Each row below is one of 16 crystals of three elements, with its bulk modulus, Debye temperature and formation energy as calculated by UPET 0.3.1 using PET-OMAD-S.

| crystal | structure | bulk modulus (GPa) | elastic Debye temperature (K) | formation energy (eV/atom) |
|---|---|---|---|---|
| La2Hg3Pt3 | Amm2 | 84.2 | 161 | -0.686 |
| Ba2AsCl | R-3m | 26.5 | 188 | -1.701 |
| Cd4SeS3 | Amm2 | 57.8 | 200 | -0.611 |
| GaIn2Sb3 | I-4m2 | 44.2 | 206 | -0.080 |
| Sc2SnTe4 | I-4m2 | 46.7 | 233 | -0.850 |
| Ga3BiAs2 | I-4m2 | 54.6 | 243 | -0.146 |
| Zn3Te2S | I-4m2 | 55.5 | 254 | -0.497 |
| RbNbS3 | Amm2 | 43.2 | 259 | -1.033 |
| Al3GaSb4 | P-43m | 47.1 | 269 | -0.117 |
| Al3Sb2As | P3m1 | 54.2 | 296 | -0.193 |
| RbScS2 | R-3m | 51.3 | 351 | -1.784 |
| Ta3NbP4 | C2 | 195.6 | 427 | -1.049 |
| GaAlP2 | P3m1 | 79.6 | 440 | -0.478 |
| Hf3CN2 | P2_1/m | 251.6 | 508 | -1.696 |
| ScBN2 | Pna2_1 | 200.5 | 684 | -1.295 |
| Ti2VC3 | Immm | 245.3 | 845 | -0.816 |

Among the crystals in the table, GaIn2Sb3 has the highest formation energy at -0.080 eV/atom, and RbScS2 has the lowest at -1.784 eV/atom. We see no clear connection between formation energy and Debye temperature across these crystals. Of the crystals in the table, 3 contain antimony. Their mean formation energy is -0.130 eV/atom, while the rest average -0.972 eV/atom. Similar formation energy does not guarantee similar Debye temperature: Ba2AsCl has -1.701 eV/atom and 188 K, while Hf3CN2 has -1.696 eV/atom and 508 K.